Calculation setup: MS2, code VASP 6.6.1. The table gives volume per atom and density for 17 crystals of three elements.

| crystal | volume per atom (Å³) | density (g/cm³) |
|---|---|---|
| RbKCl2 (P4/mmm) | 34.04 | 2.38 |
| Ca3BN3 (P4/mmm) | 14.70 | 2.79 |
| CaSnO3 (cubic perovskite) | 13.04 | 5.27 |
| TiNbH4 (P4/mmm) | 7.44 | 5.39 |
| InAlN2 (P3m1) | 12.88 | 5.47 |
| Ga5In3Sb8 (I-4m2) | 30.67 | 5.64 |
| SiSn5N8 (Pm) | 15.14 | 5.75 |
| CrReO4 (P-43m) | 13.79 | 6.06 |
| CsK3Au4 (Im-3m) | 32.59 | 6.61 |
| Cd3Hg2Te5 (I-4m2) | 34.48 | 6.63 |
| SnPbF4 (P4/mmm) | 16.37 | 6.79 |
| Nb4P2O (P-6m2) | 15.62 | 6.83 |
| HgPbTe2 (P4/mmm) | 30.32 | 9.08 |
| CuPd5Sn6 (P-3m1) | 19.34 | 9.36 |
| Hf3NbO8 (P-4m2) | 10.84 | 9.66 |
| Ag2AuSn3 (Fmm2) | 21.04 | 10.11 |
| Hf2SN (P4/mmm) | 14.10 | 11.87 |

The highest density in the table belongs to Hf2SN (11.87 g/cm³), the lowest to RbKCl2 (2.38 g/cm³). I see no consistent connection between density and volume per atom in these data. The relation used here is density equals mean atomic mass over volume per atom, times 1.6605 when the mass is in u, the volume in Å³ and the density in g/cm³. The density of Ga5In3Sb8 (5.64 g/cm³) is close to that of SiSn5N8 (5.75 g/cm³). Their volume per atom values, 30.67 Å³ and 15.14 Å³, are not.